Minimum direct gaps for a set of crystals of three elements

We calculated the minimum direct gaps of 17 crystals of three elements with HSE06@PBE, using GPAW. The results are given in the table. The structures used here had been relaxed with PBEsol. The column for mean atomic mass is derived from the formula alone.

```
crystal    structure  minimum direct gap (eV)  mean atomic mass (u)
Sr6GaAs5    P6_3/mcm                      1.5                    81
HfSnS4          P2_1                      1.6                    71
Ba3B2As4  P2_12_12_1                      2.0                    81
Ag3Br2Cl       P-6m2                      2.2                    86
Ga3InN4       Pmn2_1                      2.2                    48
Hf3Ge3N8          R3                      2.5                    62
LiInO2      P4_12_12                      3.2                    38
HfPbO3          Amm2                      3.9                    87
Al2GaN3        I-4m2                      4.6                    28
CaMgS2          R-3m                      4.9                    32
Mg2GeO4       spinel                      5.1                    26
Ta2ZnO6           C2                      6.0                    58
ZrHf3O8        P-4m2                      6.4                    63
RbK2Cl3       I4/mmm                      6.4                    45
LiAlH4         P-43m                      6.5                     6
Mg3ZnF8         Pmmm                      8.1                    24
SiCO4           P6_3                      8.2                    17
```

Of all entries, SiCO4 has the largest minimum direct gap (8.2 eV). Sr6GaAs5 has the smallest (1.5 eV). The minimum direct gap tends to be smaller in crystals whose mean atomic mass is higher.

Compare ZrHf3O8 and LiInO2. The mean atomic mass is 63 u for ZrHf3O8 and 38 u for LiInO2. The minimum direct gap of ZrHf3O8, 6.4 eV, is nevertheless larger than that of LiInO2, 3.2 eV. With almost equal mean atomic masses (62 u and 63 u), Hf3Ge3N8 and ZrHf3O8 still differ in minimum direct gap: 2.5 eV against 6.4 eV.